### Calculated maximum atomic spin moment, maximum gap near the Fermi level and distance to the site's neighbours of point defects in crystals that contain zirconium

The table lists the maximum atomic spin moment, maximum gap near the Fermi level and distance to the site's neighbours of 7 point defects in crystals that contain zirconium. All values were calculated with PBE in Quantum ESPRESSO.

```
crystal	crystal structure	defect	max. spin moment of an atom (μB)	max. gap near the Fermi level (eV)	mean distance to neighbours (Å)
ZrHfO4	P-4m2	Bi-doped, cell of 24 atoms	0.13	3.31	2.22
ZrO2	P4_2/nmc	Sb-doped, cell of 24 atoms	0.14	1.89	2.11
Zr3HfO8	Pmm2	Bi-doped, cell of 24 atoms	0.14	3.10	2.22
BaZrO3	cubic perovskite	8.33% As	0.35	2.12	2.63
Ba2ZrTiO6	Fm-3m	16.7% N	0.59	1.20	2.13
ZrTiO4	Pmn2_1	V-doped, cell of 24 atoms	0.69	2.47	1.90
Zr3GeO8	I-42m	8.33% V	0.74	1.98	1.86
```

Sorted by distance to the site's neighbours, the table starts with Zr3GeO8 with 8.33% V at 1.86 Å. It ends with BaZrO3 with 8.33% As at 2.63 Å. In most pairs of crystals, the one with the larger distance to the site's neighbours has the smaller maximum atomic spin moment.

An exception appears with BaZrO3 with 8.33% As and Bi-doped ZrHfO4. With 2.63 Å, BaZrO3 with 8.33% As has the larger distance to the site's neighbours, while Bi-doped ZrHfO4 has 2.22 Å. The maximum atomic spin moment of BaZrO3 with 8.33% As, 0.35 μB, is larger than the 0.13 μB of Bi-doped ZrHfO4. A similar distance to the site's neighbours does not imply a similar maximum atomic spin moment. Sb-doped ZrO2 has 2.11 Å and Ba2ZrTiO6 with 16.7% N has 2.13 Å. The maximum atomic spin moments are 0.14 μB and 0.59 μB.